## Exercise: effective hole mass, maximum zone-centre phonon frequency without LO shift and mean nearest-neighbour distance for crystals that contain nitrogen

Below are 12 crystals that contain nitrogen. For each one the effective hole mass, maximum zone-centre phonon frequency without LO shift and mean nearest-neighbour distance were calculated with LDA, using SIESTA 5.4.2.

| crystal | hole mass (mₑ) | max. phonon at Γ, no LO shift (cm⁻¹) | mean nearest-neighbour distance (Å) |
|---|---|---|---|
| NaN3 (R-3m) | 1.97 | 2198.99 | 1.505 |
| BN (Fmm2) | 0.90 | 1419.15 | 1.447 |
| SiPN3 (Amm2) | 0.71 | 1144.02 | 1.662 |
| GaBN2 (P3m1) | 0.72 | 1078.07 | 1.647 |
| Mg3H3N (Pm-3m) | 1.39 | 1042.20 | 2.091 |
| ZnSiN2 (P3m1) | 0.73 | 1025.83 | 1.769 |
| GaBAsN (P-6m2) | 0.18 | 930.36 | 1.890 |
| MgSiN2 (I-42d) | 1.38 | 880.55 | 1.830 |
| ScGaN2 (P-4m2) | 1.21 | 655.97 | 1.994 |
| YAlN2 (R-3m) | 0.45 | 633.90 | 2.188 |
| GaInN2 (P-4m2) | 0.17 | 622.32 | 2.005 |
| Sc4InN5 (C2/m) | 0.51 | 610.99 | 2.191 |

Sort the crystals by mean nearest-neighbour distance. The maximum zone-centre phonon frequency without LO shift then mostly falls. So a larger mean nearest-neighbour distance tends to mean a lower maximum zone-centre phonon frequency without LO shift. Mg3H3N has a larger mean nearest-neighbour distance than MgSiN2 (2.091 Å against 1.830 Å). Yet its maximum zone-centre phonon frequency without LO shift is higher: 1042.20 cm⁻¹ against 880.55 cm⁻¹.